Below are ionisation energy and minimum direct gap for 12 films that contain arsenic. They come from calculations with PBE, carried out in GPAW 26.7.0. These calculations start from structures relaxed earlier with PBEsol.

```json
[
  {"crystal": "BAsO4(100)", "crystal structure": "I-4", "film": "9.0 Å", "ionisation energy (eV)": 8.43, "minimum direct gap (eV)": 3.2},
  {"crystal": "Cd2As2O7(110)", "crystal structure": "C2/m", "film": "16.4 Å", "ionisation energy (eV)": 7.05, "minimum direct gap (eV)": 2.0},
  {"crystal": "B3AsP2(110)", "crystal structure": "–", "film": "10 Å, As at the surface", "ionisation energy (eV)": 5.04, "minimum direct gap (eV)": 1.8},
  {"crystal": "Ga2AsP(11-20)", "crystal structure": "R3m", "film": "7.8 Å", "ionisation energy (eV)": 5.16, "minimum direct gap (eV)": 1.7},
  {"crystal": "BAs(110)", "crystal structure": "zinc blende", "film": "10.1 Å", "ionisation energy (eV)": 5.13, "minimum direct gap (eV)": 1.6},
  {"crystal": "AlGa2AsP2(010)", "crystal structure": "Cm", "film": "7.8 Å", "ionisation energy (eV)": 5.37, "minimum direct gap (eV)": 1.4},
  {"crystal": "Al2BiAs(11-20)", "crystal structure": "P3m1", "film": "8.5 Å", "ionisation energy (eV)": 4.56, "minimum direct gap (eV)": 1.2},
  {"crystal": "KMgAs(11-20)", "crystal structure": "P6_3mc", "film": "4.5 Å", "ionisation energy (eV)": 2.83, "minimum direct gap (eV)": 1.0},
  {"crystal": "GaAs(10-10)", "crystal structure": "wurtzite", "film": "13.8 Å", "ionisation energy (eV)": 4.85, "minimum direct gap (eV)": 0.9},
  {"crystal": "Al4GaAs5(100)", "crystal structure": "I-4", "film": "13.5 Å", "ionisation energy (eV)": 4.82, "minimum direct gap (eV)": 0.6},
  {"crystal": "AlIn5As6(010)", "crystal structure": "Cm", "film": "19.1 Å", "ionisation energy (eV)": 4.89, "minimum direct gap (eV)": 0.6},
  {"crystal": "Ga2SbAs(11-20)", "crystal structure": "R3m", "film": "10.4 Å", "ionisation energy (eV)": 4.66, "minimum direct gap (eV)": 0.6}
]
```

In most pairs of crystals, the one with the higher ionisation energy also has the larger minimum direct gap. AlIn5As6(010) and Al2BiAs(11-20) go against this tendency. AlIn5As6(010) has the higher ionisation energy (4.89 eV against 4.56 eV), yet its minimum direct gap is smaller (0.6 eV against 1.2 eV). Comparing AlGa2AsP2(010) with B3AsP2(110) gives one more exception. The minimum direct gap of AlGa2AsP2(010) is smaller than that of B3AsP2(110) (1.4 eV and 1.8 eV), even though AlGa2AsP2(010) has the higher ionisation energy (5.37 eV and 5.04 eV). The 3 crystals that contain boron have a mean minimum direct gap of 2.2 eV, the others one of 1.1 eV.